**Computed mean nearest-neighbour distance and density of states near the Fermi level for a set of films that contain platinum**

Here we compare 7 films that contain platinum in terms of their mean nearest-neighbour distance and density of states near the Fermi level. The values were computed with r2SCAN, using VASP 6.6.1.

| crystal | crystal structure | film | mean nearest-neighbour distance (Å) | DOS within 0.2 eV of the Fermi level (states/eV per atom) |
|---|---|---|---|---|
| AgPtBi2(10-10) | P-3m1 | 3.8 Å | 2.781 | 0.25 |
| Al2Pt(110) | antifluorite | 10.4 Å | 2.508 | 0.42 |
| PtSn4(001) | Ccce | 9.6 Å | 2.685 | 0.51 |
| PdPtSiGe(100) | Pmn2_1 | 7.2 Å | 2.401 | 0.37 |
| Au8Pt(001) | I4/mmm | 4.1 Å | 2.804 | 0.31 |
| CoPtSi2(001) | P2_1 | 9.4 Å | 2.330 | 0.54 |
| PdPtSi(010) | Amm2 | 3.7 Å | 2.339 | 0.42 |

Of the crystals in the table, Au8Pt(001) has the largest mean nearest-neighbour distance, at 2.804 Å, and CoPtSi2(001) the smallest, at 2.330 Å. On the whole, the density of states near the Fermi level is lower in crystals whose mean nearest-neighbour distance is larger, although not in every case. Compare PtSn4(001) with PdPtSiGe(100). Although PtSn4(001) has the larger mean nearest-neighbour distance (2.685 Å versus 2.401 Å), its density of states near the Fermi level of 0.51 states/eV per atom is higher than that of PdPtSiGe(100), which is 0.37 states/eV per atom. CoPtSi2(001) and PdPtSi(010) have almost equal mean nearest-neighbour distance, 2.330 Å and 2.339 Å, yet their density of states near the Fermi level is quite different: 0.54 states/eV per atom for the first and 0.42 states/eV per atom for the second.